**Results for crystals that contain silicon: minimum optical phonon frequency and Debye temperature**

The minimum optical phonon frequency and Debye temperature in this table rest on calculations with PBEsol in the unnamed plane-wave code and cover 19 crystals that contain silicon.

| crystal | structure | min. optical phonon at Γ (cm⁻¹) | elastic Debye temperature (K) |
|---|---|---|---|
| TiPtRuSi2 | I-4m2 | 85.5 | 380.9 |
| SiO2 | rutile | 215.9 | 1163.8 |
| Tl2HgSiTe4 | I-42m | 19.9 | 128.2 |
| HfMo2SiC4 | P3m1 | 77.8 | 382.5 |
| PtIrSi2 | Pmc2_1 | 63.0 | 386.9 |
| HfTi2NiSi4 | Pm | 93.5 | 412.3 |
| Si5Sn2C | Cmm2 | 72.5 | 401.7 |
| SiGe | R-3m | 81.4 | 448.9 |
| Sc2TiSiO7 | Cm | 139.7 | 595.4 |
| HfMoSi | Fmmm | 116.1 | 429.1 |
| Si7Ge4C | Cm | 60.7 | 488.5 |
| Ti3Mo3Si4 | Amm2 | 128.4 | 588.8 |
| TiWSi4 | F222 | 183.1 | 603.5 |
| PdRuSi2 | P4/mmm | 68.7 | 374.7 |
| Si3Ge6SnPb2 | P31m | 37.9 | 262.8 |
| Ge2SiN4 | Cc | 161.6 | 710.1 |
| Al2Ga2SiO8 | C2/m | 156.5 | 696.5 |
| La2SiGeO7 | Cm | 57.7 | 324.5 |
| Hf2SiGeO8 | Cmm2 | 67.3 | 606.3 |

No crystal here exceeds SiO2 in minimum optical phonon frequency (215.9 cm⁻¹), and none falls below Tl2HgSiTe4 (19.9 cm⁻¹). In most pairs of crystals, the one with the higher minimum optical phonon frequency also has the higher Debye temperature. One exception involves TiPtRuSi2 and Si7Ge4C. The minimum optical phonon frequency of TiPtRuSi2 (85.5 cm⁻¹) exceeds that of Si7Ge4C (60.7 cm⁻¹), while its Debye temperature (380.9 K) is lower than that of Si7Ge4C (488.5 K).